Computed formation energies of crystals of space group Pm

Quantum ESPRESSO 7.5 was used to compute the formation energies of 16 crystals of space group Pm with PBE. The table collects the results. The mean atomic mass is not a calculated result. It follows directly from each formula.

```
crystal	mean atomic mass (u)	formation energy (eV/atom)
Cu2SeS3	50.4	-0.0893
TiPt3Si4	93.2	-0.6087
Ni2PdPtSi4	66.4	-0.5349
TaVSe5	89.5	-0.4426
Hf2V2Si3Ge	77.0	-0.4791
Ti4Al4NiCu3	45.7	-0.3439
YAl2InN4	39.2	-0.9405
ZrHf3Ti2N6	67.2	-1.7067
Pb3P2N2	101.7	0.6615
GaIn5SbAs4P	91.4	-0.1973
CoNi2Cu4Ir	77.8	0.0554
AlGa2InP4	50.6	-0.4103
Ni7PdSi8	46.4	-0.4784
Hf2GeN4	69.4	-0.9483
Zn2Hg2Te2SeS	112.3	-0.3097
NiPt3Si4	94.5	-0.6248
```

Pb3P2N2 has the highest formation energy in the table, at 0.6615 eV/atom. ZrHf3Ti2N6 has the lowest, at -1.7067 eV/atom. The mean atomic mass and the formation energy vary here without a clear connection. Group the crystals by whether they contain hafnium. The 3 that do have a mean formation energy of -1.0447 eV/atom. The others have -0.3280 eV/atom.